# Results for work function, density of states near the Fermi level and net spin moment per atom of films with (110) faces

Calculated values of the work function, density of states near the Fermi level and net spin moment per atom are reported here for 10 films with (110) faces. All calculations were carried out in SIESTA 5.4.2 at the revPBE level. All calculations were performed on structures previously relaxed with PBEsol.

```
crystal        crystal structure                     film  work function (eV)  DOS within 0.2 eV of the Fermi level (states/eV per atom)  net moment per atom (μB)
Ni(110)                      fcc                   14.7 Å                 3.9                                                       1.70                     0.661
AlCo2Pt(110)                Pmmm                    8.5 Å                 4.6                                                       1.29                     0.750
FeCo4(110)                I4/mmm                    5.2 Å                 4.2                                                       1.17                     1.953
CoCuPt2(110)                Pmmm                    4.3 Å                 5.0                                                       1.06                     0.713
MnCoNiPd(110)               Pmm2                    8.5 Å                 4.4                                                       0.88                     1.633
Fe2CoPd(110)              P4/mmm                    7.6 Å                 4.3                                                       0.84                     1.999
CoCu2(110)                I4/mmm                    8.7 Å                 4.2                                                       0.83                     0.564
MnNi(110)              CsCl type                    6.1 Å                 4.2                                                       0.73                     2.185
FeCoO2(110)               P4/mmm                    4.2 Å                 3.8                                                       0.51                     1.750
Sc2TiN3(110)                   –  10 Å, Ti at the surface                 3.1                                                       0.39                     0.091
```

In this set, the work function and the net spin moment per atom appear to be unrelated. Averaged over the 3 crystals that contain iron, the net spin moment per atom is 1.901 μB, while the remaining crystals average 0.942 μB.